We calculated the band gaps of 14 crystals that contain strontium with PBE+D3(BJ), using the unnamed plane-wave code. The results are collected in the table. Mind that the mean atomic mass is not calculated here. It is fixed by the chemical formula.

```
crystal,mean atomic mass (u),band gap (eV)
SrF2 (fluorite),42,6.90
SrCl2 (fluorite),53,5.35
SrCdCl4 (P-3m1),57,3.37
SrO (rock salt),52,3.31
SrO (NiAs type),52,3.13
SrO (CsCl type),52,2.80
SrCdSiS4 (Ama2),51,2.75
SrO (P6_3/mmc),52,2.69
KSrHfNbO6 (F-43m),49,2.52
SrTiO3 (I4/mcm),37,1.99
SrTiO3 (cubic perovskite),37,1.88
SrTe (rock salt),108,1.67
SrHfNbO6 (F-43m),51,0.00
Sr2Si4Bi (P4/mmm),71,0.00
```

The mean atomic mass does not follow the band gap in any clear way here.